Results for crystals of three elements: density of states near the Fermi level and bulk modulus

The table below gives the density of states near the Fermi level and bulk modulus of 8 crystals of three elements. All values were calculated with LDA in SIESTA.

```
crystal	structure	DOS within 0.2 eV of the Fermi level (states/eV per atom)	bulk modulus (GPa)
ZnGeSe	P3m1	0.312	69.26
SrGeS3	cubic perovskite	0.480	70.79
InAuSe2	R-3m	0.496	86.39
Li2AlPt	F-43m	0.331	98.87
In3AsN2	I-4m2	0.162	100.09
Al6Ni2Ru	P-3m1	0.488	124.57
CoPtGe2	P2_1	0.508	150.89
ScBN2	P4/mmm	0.147	229.05
```

Of the crystals in the table, CoPtGe2 has the highest density of states near the Fermi level (0.508 states/eV per atom) and ScBN2 the lowest (0.147 states/eV per atom). Sorting the crystals by density of states near the Fermi level does not bring the bulk modulus into any recognisable order.